The densities of states near the Fermi level of 14 crystals that contain tantalum were computed with SIESTA, using vdW-DF, and are shown in the following table. We took the crystal structures from an earlier relaxation with r2SCAN. Unlike the other columns, the mean atomic mass is taken from the formula, not from the calculations.

```
crystal    structure  mean atomic mass (u)  DOS within 0.2 eV of the Fermi level (states/eV per atom)
TaSiC2          Pmm2                  58.3                                                        0.3
TiTaNbC3        P3m1                  59.6                                                        0.3
TaNbVC3         P3m1                  60.1                                                        0.4
TaNbMoC3        P3m1                  67.6                                                        0.5
TaNb2N3        P-3m1                  68.1                                                        0.5
TaNbN2          Pmma                  75.5                                                        0.2
Ta3Nb2C5        C2/m                  78.9                                                        0.3
HfTaNbC3        P3m1                  81.4                                                        0.3
TaRuN         P4/nmm                  98.7                                                        0.7
TaIr2Mo5       P-4m2                 130.6                                                        1.1
Ta3WMo2       P4/mmm                 153.1                                                        0.7
Ta2Ag           Cmmm                 156.6                                                        0.9
Ta6Nb            R-3                 168.4                                                        1.4
Ta3AgPtW3       Pmmm                 174.7                                                        0.8
```

In most cases, the crystals with a higher density of states near the Fermi level are also those with a higher mean atomic mass. Compare TaNbMoC3 with HfTaNbC3. The density of states near the Fermi level of TaNbMoC3 is higher (0.5 states/eV per atom against 0.3 states/eV per atom), while its mean atomic mass is lower (67.6 u against 81.4 u), contrary to the tendency. Likewise, TaNbVC3 does not follow the tendency when set beside TaNbN2. Although TaNbVC3 has a higher density of states near the Fermi level than TaNbN2 (0.4 states/eV per atom and 0.2 states/eV per atom), its mean atomic mass is lower, at 60.1 u against 75.5 u for TaNbN2. The mean density of states near the Fermi level is 0.3 states/eV per atom for the 6 crystals that contain carbon and 0.8 states/eV per atom for all others.